SevenNet-l3i5 calculations in SevenNet 0.13.0 gave the density and mean nearest-neighbour distance listed here for 15 crystals that contain hafnium. The mean atomic mass was not calculated but followed from the formula.

```
crystal,structure,density (g/cm³),mean atomic mass (u),mean nearest-neighbour distance (Å)
HfGe3O8,P2/m,6.93,44,1.938
HfTiGe2O8,Cmmm,6.45,42,1.943
ZrHf2GeO8,C2/m,7.44,54,1.996
HfAl2PbO6,I-42m,8.48,54,2.010
SrSc2HfO6,R32,5.82,45,2.053
BaSc2HfO6,R32,6.16,50,2.070
Hf2N2O,C2/c,10.55,80,2.090
Y4ZrHf3O14,R-3m,6.83,55,2.133
HfPbO3,Cm,9.84,87,2.153
HfVN2,Pmmn,10.30,64,2.153
Hf2InAgO6,P4/mmm,8.25,68,2.198
CaHfO3,cubic perovskite,6.40,53,2.222
BaMgZrHfO6,Pmmm,6.05,53,2.246
Hf3N2,R-3m,13.38,113,2.267
Rb2HfI6,Fm-3m,4.47,123,3.155
```

The largest mean nearest-neighbour distance was found for Rb2HfI6, at 3.155 Å. The smallest mean nearest-neighbour distance was that of HfGe3O8, at 1.938 Å. On the whole, a higher mean atomic mass went with a larger mean nearest-neighbour distance in this table. Against this tendency, Hf2N2O had a higher mean atomic mass than BaMgZrHfO6 (80 u and 53 u) but a smaller mean nearest-neighbour distance (2.090 Å and 2.246 Å).

It remains open from these calculations whether all the crystals can be made. Several are only hypothetical.